### Crystals that contain zirconium: volume per atom and density

The following values of the volume per atom and density refer to 14 crystals that contain zirconium and were obtained from PBE calculations performed with VASP. The mean atomic mass in the table is not a result of the calculations but follows directly from the chemical formula.

| crystal | mean atomic mass (u) | volume per atom (Å³) | density (g/cm³) |
|---|---|---|---|
| ZrO5 (P-62m) | 29 | 10.3 | 4.62 |
| ZrTa2N4 (P4/mmm) | 73 | 11.8 | 10.19 |
| ZrMo2C2 (P4/mmm) | 61 | 12.2 | 8.40 |
| SrZrO3 (cubic perovskite) | 45 | 14.5 | 5.18 |
| Li2ZrP2 (I4/mmm) | 33 | 14.8 | 3.74 |
| ZrSi7 (P4/mmm) | 36 | 15.3 | 3.90 |
| Zr3C2N (P6/mmm) | 52 | 15.9 | 5.43 |
| ZrSi3 (Fm-3m) | 44 | 17.2 | 4.24 |
| Zr2C (C2/m) | 65 | 17.3 | 6.22 |
| Zr3S2 (P4/mbm) | 68 | 17.8 | 6.31 |
| ZrS (rock salt) | 62 | 17.9 | 5.73 |
| Zr3B (Cu3Au type) | 71 | 17.9 | 6.59 |
| MgZr2N (P-6m2) | 55 | 18.0 | 5.08 |
| Zr2TaGe2 (P-3m1) | 102 | 20.6 | 8.21 |

With 10.19 g/cm³, ZrTa2N4 shows the highest density of the set, while Li2ZrP2, with 3.74 g/cm³, shows the lowest. Crystals with a higher density tend, on the whole, to have a higher mean atomic mass as well. The tendency does not hold for ZrMo2C2 and Zr3S2. With a density of 8.40 g/cm³, ZrMo2C2 exceeds Zr3S2 (6.31 g/cm³) in this respect, but its mean atomic mass of 61 u is lower than that of Zr3S2, which is 68 u. The lower density of Zr3S2 compared with ZrMo2C2 comes from its volume per atom, 17.8 Å³ as opposed to 12.2 Å³, which more than offsets the greater mass of its atoms. Another case of this kind concerns ZrO5 and ZrSi7. The density of ZrO5 is higher, at 4.62 g/cm³ as opposed to 3.90 g/cm³, while its mean atomic mass is lower, with 29 u for ZrO5 and 36 u for ZrSi7. Although its atoms are heavier, ZrSi7 is the less dense of the two, because they take up more room: a volume per atom of 15.3 Å³ against 10.3 Å³ for ZrO5.